### Calculated maximum gap near the Fermi level and maximum atomic spin moment of point defects in crystals that contain selenium

Here we look at 9 point defects in crystals that contain selenium. Their maximum gap near the Fermi level and maximum atomic spin moment were calculated with HSE06, using VASP, and are collected in the table. These calculations start from structures that had already been relaxed with r2SCAN+rVV10.

<table>
<tr><th>crystal</th><th>crystal structure</th><th>defect</th><th>max. gap near the Fermi level (eV)</th><th>max. spin moment of an atom (μB)</th></tr>
<tr><td>W2Mo2TeSe7</td><td>Cm</td><td>Mo-on-Se antisite (site 1 of 7), cell of 24 atoms</td><td>0.945</td><td>2.06</td></tr>
<tr><td>HfSe2</td><td>CdI2 type</td><td>Mo-doped, cell of 27 atoms</td><td>0.924</td><td>2.06</td></tr>
<tr><td>WMo3Se8</td><td>Pmm2</td><td>Mo-on-Se antisite (site 4 of 4), cell of 24 atoms</td><td>0.923</td><td>2.25</td></tr>
<tr><td>InSe</td><td>P6_3/mmc</td><td>6.25% Re</td><td>0.761</td><td>2.72</td></tr>
<tr><td>WMo2Te4Se2</td><td>P-6m2</td><td>H interstitial, cell of 37 atoms</td><td>0.705</td><td>0.53</td></tr>
<tr><td>WSeS</td><td>P-6m2</td><td>W-on-S antisite, cell of 24 atoms</td><td>0.702</td><td>1.84</td></tr>
<tr><td>WMoSe4</td><td>P-6m2</td><td>Ga-doped, cell of 24 atoms</td><td>0.524</td><td>0.11</td></tr>
<tr><td>BiSb3Se6</td><td>R3m</td><td>Si-doped, cell of 30 atoms</td><td>0.344</td><td>0.22</td></tr>
<tr><td>Mo2Te3Se</td><td>P3m1</td><td>Te vacancy (site 3 of 3), cell of 23 atoms</td><td>0.320</td><td>0.04</td></tr>
</table>

In this set, no crystal has a maximum gap near the Fermi level above that of the Mo-on-Se antisite in W2Mo2TeSe7 (0.945 eV), and none has one below that of the Te vacancy in Mo2Te3Se (0.320 eV). On the whole, a larger maximum gap near the Fermi level goes with a larger maximum atomic spin moment in this table. Check the Mo-on-Se antisite in W2Mo2TeSe7 and InSe with 6.25% Re for yourself. The Mo-on-Se antisite in W2Mo2TeSe7 has the larger maximum gap near the Fermi level (0.945 eV, against 0.761 eV for InSe with 6.25% Re), yet its maximum atomic spin moment (2.06 μB) is smaller than that of InSe with 6.25% Re (2.72 μB). The H interstitial in WMo2Te4Se2 and the W-on-S antisite in WSeS have nearly the same maximum gap near the Fermi level (0.705 eV and 0.702 eV), but clearly different maximum atomic spin moments (0.53 μB and 1.84 μB).